## Crystals that contain nitrogen: density of states near the Fermi level, net spin moment per atom and degree of spin polarisation near the Fermi level

The following values are calculated, not measured: density of states near the Fermi level, net spin moment per atom and degree of spin polarisation near the Fermi level for 10 crystals that contain nitrogen, obtained with PBEsol in GPAW 26.7.0. Note that the mean atomic mass column comes from the chemical formula, not from the calculations.

| crystal | structure | mean atomic mass (u) | DOS within 0.2 eV of the Fermi level (states/eV per atom) | net moment per atom (μB) | degree of spin polarisation (%) |
|---|---|---|---|---|---|
| Hf2TiVN4 | Cmmm | 64 | 0.4 | 0.12 | 4.15 |
| Mn2AsN | P-6m2 | 50 | 0.8 | 0.49 | 5.01 |
| Zr2Ti2VN5 | Imm2 | 40 | 0.5 | 0.04 | 8.02 |
| TiNbCrN3 | P3m1 | 39 | 0.4 | 0.37 | 8.11 |
| NbCrN2 | P3m1 | 43 | 0.5 | 0.32 | 13.29 |
| Mn3BN3 | P4/mmm | 31 | 0.6 | 1.14 | 19.79 |
| Mn2NClF2 | Pmmm | 33 | 0.5 | 1.04 | 39.13 |
| AlCoNO | Pmc2_1 | 29 | 0.7 | 0.73 | 53.04 |
| ZrCrCN | P4/mmm | 42 | 0.6 | 0.63 | 58.53 |
| HfCr2CN2 | I4/mmm | 54 | 0.7 | 0.81 | 60.31 |

There is a general tendency for the net spin moment per atom to be larger in crystals whose degree of spin polarisation near the Fermi level is higher, with some departures. Compare ZrCrCN with Mn3BN3. The degree of spin polarisation near the Fermi level is 58.53 % for ZrCrCN and 19.79 % for Mn3BN3, so it is higher for ZrCrCN, yet the net spin moment per atom of ZrCrCN, 0.63 μB, is smaller than the 1.14 μB of Mn3BN3. NbCrN2 and Mn2AsN do not follow the tendency either. For NbCrN2 the degree of spin polarisation near the Fermi level is higher (13.29 %, as opposed to 5.01 % for Mn2AsN), whereas its net spin moment per atom is smaller, 0.32 μB compared with 0.49 μB. Hf2TiVN4 shows the lowest degree of spin polarisation near the Fermi level (4.15 %), and HfCr2CN2 the highest (60.31 %).